### Point defects in crystals that contain zinc compared by maximum gap near the Fermi level and maximum atomic spin moment

The maximum gap near the Fermi level and maximum atomic spin moment of 12 point defects in crystals that contain zinc were calculated with HSE06 in VASP 6.6.1 and are gathered in the table that follows. The geometries are taken from an earlier relaxation carried out with PBEsol.

| crystal | crystal structure | defect | max. gap near the Fermi level (eV) | max. spin moment of an atom (μB) |
|---|---|---|---|---|
| ZnS | P6_3mc | 12.5% N | 0.434 | 0.6 |
| ZnO | Imm2 | 12.5% N, −4.5% biaxial strain in the (110) plane | 0.426 | 0.5 |
| ZnCr2O4 | spinel | F-doped, cell of 28 atoms | 2.910 | 3.2 |
| CdZnS2 | P3m1 | Zn vacancy (site 2 of 2), cell of 31 atoms | 2.249 | 0.3 |
| K6ZnS4 | P6_3mc | 12.5% As | 1.606 | 0.4 |
| MgZnSe2 | P6_3mc | 12.5% Sb | 1.300 | 0.2 |
| K3ZnH5 | I4/mcm | Zn vacancy, cell of 35 atoms | 2.905 | 0.0 |
| MgZn3O4 | Amm2 | Mg vacancy, cell of 31 atoms | 1.542 | 0.4 |
| MgZnO2 | R-3m | Mg vacancy, cell of 27 atoms | 3.932 | 0.2 |
| ZnSiO3 | Ibam | 12.5% In | 4.033 | 0.4 |
| K4ZnAsP | R3m | Li-doped, cell of 28 atoms | 0.966 | 0.2 |
| Mg3Zn4SeS6 | Cm | Zn vacancy (site 1 of 4), cell of 27 atoms | 2.920 | 0.3 |

The maximum gap near the Fermi level and the maximum atomic spin moment show no clear relation in this table.